This table covers 13 point defects in crystals that contain niobium. Listed are substitution energy and distance to the site's neighbours, calculated at the SevenNet-l3i5 level with SevenNet 0.13.0.

```
crystal     crystal structure                                                              defect  substitution energy (eV)  mean distance to neighbours (Å)
Nb3Sn                   Pm-3n                                          Pb-doped, cell of 32 atoms                     1.107                             3.01
Nb3Al5                   Pmmm                                          Ga-doped, cell of 32 atoms                     0.019                             2.89
NbAl6W                   Cmmm                                          Sn-doped, cell of 32 atoms                     1.204                             2.87
Ta2NbGe6                 C222                                           V-doped, cell of 36 atoms                     0.470                             2.79
NbPt2Si3               Pmc2_1                                          Ta-doped, cell of 24 atoms                     0.194                             2.76
Nb2BiSbS4               P-3m1                                          Cl-doped, cell of 32 atoms                     0.197                             2.56
TaNb2CN2                   C2  P-doped, +2.4% biaxial strain in the (100) plane, cell of 24 atoms                     0.476                             2.41
HfTi2NbN4                P3m1                                          Bi-doped, cell of 32 atoms                     7.537                             2.41
Nb2CN                    Amm2                                           O-doped, cell of 24 atoms                    −1.720                             2.40
Nb2N                    P-31m                                           S-doped, cell of 27 atoms                     1.741                             2.35
Ti2Nb2CN3              I4/mmm                                           O-doped, cell of 32 atoms                    −1.359                             2.32
Zr3Hf2NbN6               P2/m                                           C-doped, cell of 24 atoms                     1.224                             2.27
NbO2                   I4_1/a                                          Ta-doped, cell of 24 atoms                    −0.649                             2.04
```

Distance to the site's neighbours is largest for Pb-doped Nb3Sn (3.01 Å) and smallest for Ta-doped NbO2 (2.04 Å). Substitution energy does not follow distance to the site's neighbours in any clear way across this table. Only neutral defects are considered. The atoms involved are exchanged with the pure elements.